**Shear moduli for a set of crystals of four elements**

In the table below are the shear moduli of 11 crystals of four elements. These values were not taken from elsewhere but calculated by us with PET-MAD-S 1.6+D3(BJ) in UPET. We list the mean atomic mass only for reference, since it follows from the chemical formula and not from the calculations.

```json
[
  {"crystal": "BaSrCa4F12", "structure": "C2/m", "mean atomic mass (u)": 34.1, "shear modulus (GPa)": 33.31},
  {"crystal": "AlGaInN3", "structure": "P3m1", "mean atomic mass (u)": 42.3, "shear modulus (GPa)": 87.43},
  {"crystal": "Sc2AlIn3N6", "structure": "Cm", "mean atomic mass (u)": 45.4, "shear modulus (GPa)": 57.68},
  {"crystal": "Y2Sc3In2N7", "structure": "Imm2", "mean atomic mass (u)": 45.7, "shear modulus (GPa)": 118.21},
  {"crystal": "Cd2SbPS6", "structure": "Cm", "mean atomic mass (u)": 57.0, "shear modulus (GPa)": 16.90},
  {"crystal": "Li2LaBiS4", "structure": "C2/m", "mean atomic mass (u)": 61.3, "shear modulus (GPa)": 22.86},
  {"crystal": "AlInAsP", "structure": "P3m1", "mean atomic mass (u)": 61.9, "shear modulus (GPa)": 33.14},
  {"crystal": "HfTiBr5Cl3", "structure": "P1", "mean atomic mass (u)": 73.2, "shear modulus (GPa)": 7.27},
  {"crystal": "Al2Ag2TeSe3", "structure": "C2", "mean atomic mass (u)": 79.3, "shear modulus (GPa)": 16.27},
  {"crystal": "SrCaSbI", "structure": "P4/mmm", "mean atomic mass (u)": 94.1, "shear modulus (GPa)": 24.85},
  {"crystal": "In8Te2Se3S3", "structure": "Pm", "mean atomic mass (u)": 94.2, "shear modulus (GPa)": 14.39}
]
```

As the mean atomic mass becomes higher, the shear modulus generally becomes lower, though a few crystals may depart from this pattern. The comparison between Y2Sc3In2N7 and BaSrCa4F12 runs the other way. Although the mean atomic mass of Y2Sc3In2N7 is higher, at 45.7 u against 34.1 u, its shear modulus is higher, at 118.21 GPa against 33.31 GPa. A further exception appears in the comparison of AlInAsP with Cd2SbPS6, where the higher mean atomic mass belongs to AlInAsP (61.9 u as opposed to 57.0 u) even though the shear modulus of AlInAsP, 33.14 GPa, is higher than that of Cd2SbPS6, 16.90 GPa. Sc2AlIn3N6 and Y2Sc3In2N7 have almost the same mean atomic mass (45.4 u and 45.7 u), yet their shear modulus differs clearly, at 57.68 GPa and 118.21 GPa.